Data on crystals of space group Pa-3: lattice parameters a

The table below lists the lattice parameters a of 8 crystals of space group Pa-3, calculated with MACE-MPA-0+D3(BJ) in MACE 0.3.16. No calculation is needed for the mean atomic mass, which is determined by the formula.

| crystal | mean atomic mass (u) | a (Å) |
|---|---|---|
| GeN2 | 33.5 | 4.721 |
| CdO2 | 48.1 | 5.341 |
| AlAs | 51.0 | 6.949 |
| CdS2 | 58.8 | 6.313 |
| GaAs | 72.3 | 6.971 |
| ZnSe2 | 74.4 | 6.308 |
| CdSe2 | 90.1 | 6.663 |
| CdTe2 | 122.5 | 7.139 |

Of all entries, CdTe2 has the largest lattice parameter a (7.139 Å) and GeN2 the smallest (4.721 Å). Where the lattice parameter a is larger, the mean atomic mass is in most cases higher too. For AlAs and ZnSe2, the tendency is reversed. Although AlAs has the larger lattice parameter a (6.949 Å against 6.308 Å), its mean atomic mass of 51.0 u is lower than that of ZnSe2, 74.4 u.